## Results for films with (001) faces that contain germanium: density of states near the Fermi level and work function

The table lists 10 films with (001) faces that contain germanium with their density of states near the Fermi level and work function. We calculated these values with PBEsol, using GPAW.

<table>
<tr><th>crystal</th><th>crystal structure</th><th>film</th><th>DOS within 0.2 eV of the Fermi level (states/eV per atom)</th><th>work function (eV)</th></tr>
<tr><td>Mg2Al3Cu2Ge(001)</td><td>–</td><td>14 Å, Ge at the surface</td><td>0.305</td><td>4.587</td></tr>
<tr><td>Al3Au4Ge(001)</td><td>–</td><td>12 Å, Ge at the surface</td><td>0.315</td><td>4.519</td></tr>
<tr><td>NbGe2(001)</td><td>I4/mmm</td><td>12.7 Å</td><td>0.342</td><td>4.192</td></tr>
<tr><td>Ni2SiGe(001)</td><td>P2_1</td><td>4.6 Å</td><td>0.422</td><td>4.649</td></tr>
<tr><td>NiRuSiGe(001)</td><td>P2_1</td><td>13.9 Å</td><td>0.456</td><td>4.340</td></tr>
<tr><td>TiRuGe(001)</td><td>–</td><td>12 Å, Ti at the surface</td><td>0.471</td><td>3.924</td></tr>
<tr><td>TiRu2SiGe2(001)</td><td>–</td><td>12 Å, Si at the surface</td><td>0.484</td><td>5.028</td></tr>
<tr><td>WMo2Ge(001)</td><td>–</td><td>10 Å, Ge at the surface</td><td>0.529</td><td>4.617</td></tr>
<tr><td>W3Si4Ge2(001)</td><td>–</td><td>12 Å, Ge at the surface</td><td>0.623</td><td>4.529</td></tr>
<tr><td>WSiGe(001)</td><td>Cmcm</td><td>6.9 Å</td><td>0.665</td><td>4.435</td></tr>
</table>

The density of states near the Fermi level spans from 0.305 states/eV per atom for Mg2Al3Cu2Ge(001) to 0.665 states/eV per atom for WSiGe(001). In this set, the work function does not follow the density of states near the Fermi level in any clear way. The mean density of states near the Fermi level is 0.606 states/eV per atom over the 3 crystals that contain tungsten. It is 0.399 states/eV per atom over the remaining crystals.